Calculated mean nearest-neighbour distance, elastic constant C33 and formation energy of crystals that contain aluminium

For 14 crystals that contain aluminium we compute the mean nearest-neighbour distance, elastic constant C33 and formation energy with PET-OMat-S in UPET. The table gives the values.

| crystal | structure | mean nearest-neighbour distance (Å) | C33 (GPa) | formation energy (eV/atom) |
|---|---|---|---|---|
| ScAl2Ga3N6 | P31m | 1.94 | 289.03 | −1.0103 |
| Al6Co2RhIr3 | P-3m1 | 2.54 | 361.15 | −0.8674 |
| NbMn2AlS6 | R3 | 2.41 | 53.92 | −0.7739 |
| Al6Co3AgIr2 | P-3m1 | 2.54 | 274.70 | −0.5777 |
| AlInSe3 | P6_3/mmc | 2.59 | 109.26 | −0.5539 |
| LiZr4AlC2 | P-6m2 | 2.51 | 72.21 | −0.5327 |
| Ti3Al2W3C4 | P-3m1 | 2.23 | 352.25 | −0.5009 |
| AlGa2As3 | R3 | 2.48 | 136.11 | −0.3767 |
| AlGaCu2Te4 | I-4 | 2.61 | 67.52 | −0.3142 |
| Al3CoAg | P3m1 | 2.50 | 209.91 | −0.2772 |
| Al5Sb3AsP | R3m | 2.54 | 115.90 | −0.2512 |
| AlAgAu4 | P-6m2 | 2.71 | 189.10 | −0.1472 |
| TaCrAl10 | P312 | 2.74 | 201.48 | −0.1286 |
| AlInAs2 | P4/mmm | 2.77 | 142.52 | −0.0498 |

We find no clear connection between the mean nearest-neighbour distance and the elastic constant C33 here. Close values of the mean nearest-neighbour distance (2.54 Å for Al6Co2RhIr3, 2.51 Å for LiZr4AlC2) do not bring close values of the elastic constant C33, which are 361.15 GPa and 72.21 GPa.